## Calculated values of change in volume per atom, density of states near the Fermi level, substitution energy and distance to the site's neighbours across point defects in crystals that contain carbon

This table summarises the change in volume per atom, density of states near the Fermi level, substitution energy and distance to the site's neighbours of 6 point defects in crystals that contain carbon. Each value comes from a PBEsol calculation run in VASP 6.6.1.

| crystal | crystal structure | defect | change in volume (%) | DOS within 0.4 eV of the Fermi level (states/eV per atom) | substitution energy (eV) | mean distance to neighbours (Å) |
|---|---|---|---|---|---|---|
| Si4Ge3C | P-43m | N-doped, cell of 32 atoms | -4.7 | 0.160 | -0.09 | 1.9705 |
| MoSi3C4 | P3m1 | P-doped, cell of 32 atoms | 3.2 | 0.270 | 1.23 | 2.1835 |
| Hf2TiCN2 | P3m1 | P-doped, cell of 24 atoms | 3.8 | 0.293 | 1.21 | 2.3854 |
| HfNbC2 | P-6m2 | Si-doped, cell of 36 atoms | 2.8 | 0.379 | 1.75 | 2.4561 |
| Sr2Sc2As2C | P-6m2 | P-doped, cell of 28 atoms | 3.9 | 0.385 | -3.34 | 2.6303 |
| Cr2AlC | P6_3/mmc | Cd-doped, cell of 32 atoms | 1.5 | 0.841 | 1.18 | 2.7694 |

There is no obvious connection between the distance to the site's neighbours and the substitution energy of these crystals.

Defect energies are given for neutral defects, with atoms exchanged with the pure elements.